The table lists Young's modulus, Poisson's ratio and Debye temperature for 13 crystals of space group Imm2. All values were calculated with PBE in VASP 6.6.1.

```
crystal,Young's modulus (GPa),Poisson's ratio,elastic Debye temperature (K)
Zn4HgTe5,52,0.2926,195
Cs3Rb2Ca2As3,25,0.2605,159
Cd3Te2Se,37,0.3388,164
TaNbTeC,224,0.2505,381
In3SbAsP,61,0.2806,229
AlGa2As2P,107,0.2383,373
Cd2HgTe3,34,0.3362,145
Al3AsP2,112,0.2582,475
Al3SbP2,100,0.2592,412
Al3Ga2Sb4As,76,0.2478,280
Ga3AsP2,116,0.2271,388
In3AsP2,74,0.2757,269
Si3Ge2Sn,113,0.2160,388
```

- The table shows a tendency: a higher Poisson's ratio goes mostly with a lower Young's modulus.
- The tendency does not always hold. For Zn4HgTe5, the Poisson's ratio is higher than for Cs3Rb2Ca2As3 (0.2926 against 0.2605), and still its Young's modulus is higher (52 GPa against 25 GPa).
- 0.3388 for Cd3Te2Se is the highest Poisson's ratio listed. The lowest is 0.2160, for Si3Ge2Sn.